Computed band gap and mean nearest-neighbour distance for a set of films that contain selenium

Listed below are the band gap and mean nearest-neighbour distance of 11 films that contain selenium, each of them calculated at the PBEsol level with GPAW.

```
crystal          crystal structure                   film  band gap (eV)  mean nearest-neighbour distance (Å)
ScBSe3(100)                  I-4m2                  3.6 Å            0.4                                 2.15
Zn3TeSeS(11-20)               P3m1                  4.0 Å            2.6                                 2.34
Os3Se4S2(001)                    –  9 Å, S at the surface            0.3                                 2.36
MgZnSe2(11-20)                P3m1                  4.1 Å            2.9                                 2.40
ZnCd3Se3S(010)                  Cm                 10.4 Å            1.5                                 2.47
Nb4GaSe8(001)                F-43m                 10.4 Å            0.0                                 2.48
Ge2SnSe3(010)                   Cm                  6.0 Å            0.6                                 2.53
Sn2SeS(100)                 Pmn2_1                  6.2 Å            0.6                                 2.56
GaInTl2Se4(110)               P2/m                 13.6 Å            1.1                                 2.60
TeSe(100)                       C2                  5.6 Å            0.0                                 2.77
BaSe(001)                rock salt                  9.9 Å            1.8                                 3.24
```

The band gap offers little guidance as to the mean nearest-neighbour distance here, since the two show no clear connection across the table.